The table lists the density and mean nearest-neighbour distance of 14 crystals of space group Cm, calculated with PET-OMat-S in UPET. The mean atomic mass is taken from the formula, so it is not an output of the calculations.

| crystal | mean atomic mass (u) | density (g/cm³) | mean nearest-neighbour distance (Å) |
|---|---|---|---|
| Cd5HgTe5S | 119 | 5.7 | 2.773 |
| ZnCd5Se5S | 88 | 5.2 | 2.581 |
| Ga4Bi2AsP | 100 | 6.0 | 2.517 |
| AlNiCu | 50 | 6.8 | 2.475 |
| Si2Pb | 88 | 5.5 | 2.473 |
| Hf2CoNi2PtSi4 | 84 | 9.9 | 2.394 |
| NbSiSnC | 63 | 6.3 | 2.183 |
| YSc3AlInN6 | 37 | 5.2 | 2.176 |
| Ga4In2As3N3 | 65 | 5.8 | 2.159 |
| Si7C | 26 | 2.5 | 2.141 |
| WN | 99 | 14.8 | 2.099 |
| AlInB6Sb4P4 | 51 | 4.8 | 2.069 |
| NbVMoO8 | 33 | 4.0 | 1.799 |
| Si2GeC3 | 27 | 3.4 | 1.744 |

The mean atomic mass and the mean nearest-neighbour distance tend to rise together: a higher mean atomic mass usually goes with a larger mean nearest-neighbour distance. An exception is WN, whose mean atomic mass of 99 u is higher than that of AlNiCu (50 u), while its mean nearest-neighbour distance, 2.099 Å, is smaller than that of AlNiCu, 2.475 Å.